## Calculated density and lattice parameter a of crystals of the CsCl type

Using GPAW, the density and lattice parameter a of 13 crystals of the CsCl type were calculated with PBEsol+D3(BJ). The results are set out in the table below.

```
crystal  density (g/cm³)  a (Å)
TaRu                15.5  3.115
AlPt                13.2  3.032
InPd                11.1  3.207
NbRu                10.7  3.107
PbTe                 9.9  3.826
TiPd                 8.6  3.095
AlRh                 8.4  2.951
AlRu                 8.3  2.953
TlCl                 7.9  3.695
TiCo                 7.2  2.903
YCu                  6.6  3.370
AlNi                 6.2  2.838
NaCl                 2.5  3.383
```

The lattice parameter a and the density of these crystals do not appear to be related in any clear way.